### Density of states near the Fermi level and Fermi velocity of crystals that contain oxygen

We calculated the density of states near the Fermi level and Fermi velocity of 7 crystals that contain oxygen with optB86b-vdW, using VASP 6.6.1, and collected the results in the table. Before these calculations, the structures had been relaxed with a different method, PBE. You can get the mean atomic mass from the formula alone, without any calculation of the crystal.

| crystal | DOS within 0.2 eV of the Fermi level (states/eV per atom) | mean atomic mass (u) | mean Fermi velocity (×10⁵ m/s) |
|---|---|---|---|
| CuO (P4_2/mmc) | 0.6 | 39.8 | 2.9 |
| ZnCoTeO (R3m) | 0.5 | 67.0 | 2.3 |
| MgFeO2 (R-3m) | 0.5 | 28.0 | 1.9 |
| Tl2CO (P3m1) | 0.2 | 109.2 | 4.3 |
| CsO2 (I4/mmm) | 2.2 | 55.0 | 0.8 |
| Ti2O (CdI2 type) | 0.4 | 37.2 | 3.8 |
| In2CO (P3m1) | 0.2 | 64.4 | 4.0 |

As a rule, the higher the density of states near the Fermi level, the lower the Fermi velocity, though not without exceptions. An exception is CuO: its density of states near the Fermi level is higher than that of MgFeO2 (0.6 states/eV per atom against 0.5 states/eV per atom), yet its Fermi velocity is higher (2.9 ×10⁵ m/s against 1.9 ×10⁵ m/s).